Listed are 6 crystals that contain gallium with their elastic constant C12, Young's modulus and mean nearest-neighbour distance, as calculated with RPBE+D3 in GPAW.

| crystal | C12 (GPa) | Young's modulus (GPa) | mean nearest-neighbour distance (Å) |
|---|---|---|---|
| GaP (zinc blende) | 59.3 | 122.83 | 2.39 |
| Li2LaGa (Heusler) | 21.9 | 54.05 | 3.01 |
| GaAs (wurtzite) | 43.5 | 100.04 | 2.48 |
| GaSb (zinc blende) | 34.9 | 73.62 | 2.68 |
| GaAs (zinc blende) | 47.8 | 101.01 | 2.49 |
| GaN (zinc blende) | 144.6 | 238.08 | 1.99 |

Of the crystals listed, GaN has the highest elastic constant C12 (144.6 GPa) and Li2LaGa the lowest elastic constant C12 (21.9 GPa). The order by Young's modulus matches the order by elastic constant C12 throughout.